Surface energy and band gap of films with (010) faces

Values of surface energy and band gap for 11 films with (010) faces follow. They were calculated with r2SCAN in VASP.

| crystal | crystal structure | film | surface energy (J/m²) | band gap (eV) |
|---|---|---|---|---|
| HfTiSi2(010) | P2_1/m | 5.5 Å | 1.93 | 0.0 |
| TiNbB2(010) | Amm2 | 4.9 Å | 3.74 | 0.0 |
| CsO(010) | Immm | 6.4 Å | 0.20 | 1.6 |
| TaAsO(010) | P2_1/c | 8.4 Å | 0.95 | 0.0 |
| Ti2NbCN2(010) | Imm2 | 8.6 Å | 1.60 | 0.0 |
| BeCd4Te3Se2(010) | Cm | 4.3 Å | 0.24 | 2.5 |
| NaHO(010) | P2_1/m | 15.2 Å | 0.51 | 3.1 |
| PdPtSi(010) | Amm2 | 3.7 Å | 1.83 | 0.0 |
| Ba6NO3F2(010) | C2/m | 11.7 Å | 0.41 | 0.0 |
| Ag2Pd3Sn(010) | C2/m | 8.3 Å | 1.24 | 0.0 |
| Cu2SiSe3(010) | Cc | 11.6 Å | 0.38 | 0.5 |

TiNbB2(010) has the highest surface energy (3.74 J/m²), CsO(010) the lowest surface energy (0.20 J/m²). As the band gap rises, the surface energy mostly falls. NaHO(010) is an exception: its band gap is larger than that of CsO(010) (3.1 eV against 1.6 eV), yet its surface energy is higher (0.51 J/m² against 0.20 J/m²). The 3 crystals that contain titanium have a mean surface energy of 2.42 J/m², the others one of 0.72 J/m².